Calculated volume per atom and formation energy for crystals that contain aluminium

Listed are 8 crystals that contain aluminium with their volume per atom and formation energy, all calculated with r2SCAN+D3(BJ) as implemented in VASP.

\begin{tabular}{lrrr}
\hline
crystal & structure & volume per atom (Å³) & formation energy (eV/atom) \\
\hline
AlSb & zinc blende & 29.135 & -0.216 \\
AlIn3Se4 & P1 & 28.339 & -0.709 \\
Al6Se5S & Cm & 24.341 & -0.850 \\
Mg2Al2Te2S3 & P-3m1 & 23.767 & -1.195 \\
Al5InP6 & C222 & 20.982 & -0.661 \\
Al3B5As8 & P3m1 & 16.764 & 0.182 \\
Al2B2P3N & Fmm2 & 13.353 & -0.402 \\
Al2O3 & R-3 & 8.812 & -3.334 \\
\hline
\end{tabular}

No clear link between volume per atom and formation energy appears among these crystals. The volume per atom ranges from 8.812 Å³ for Al2O3 to 29.135 Å³ for AlSb.